What the table holds is the density, maximum atomic spin moment and volume per atom of 10 crystals of space group Cmcm, and every value comes from a PBE calculation run in the unnamed code.

```
crystal  density (g/cm³)  max. spin moment of an atom (μB)  volume per atom (Å³)
Na2FeO4              2.8                              1.18                  14.2
CoSO4                3.7                              2.49                  11.6
CuSeO4               4.5                              0.64                  12.7
Mn4O5                5.3                              4.01                  10.4
Fe4O5                5.5                              3.60                  10.1
FeAgO2               6.4                              3.58                  12.7
MnB                  6.6                              1.72                   8.3
Fe2NiB3              7.1                              0.75                   7.9
FeNi6Pt             10.7                              2.94                  11.7
FePd6Pt             12.3                              3.39                  15.1
```

There is no obvious connection in this table between the density of a crystal and its maximum atomic spin moment. Nothing in the table has a maximum atomic spin moment above that of Mn4O5, 4.01 μB, or below that of CuSeO4, 0.64 μB. Keep in mind that volumes from PBE are usually a bit larger than measured ones, which makes the densities slightly too low.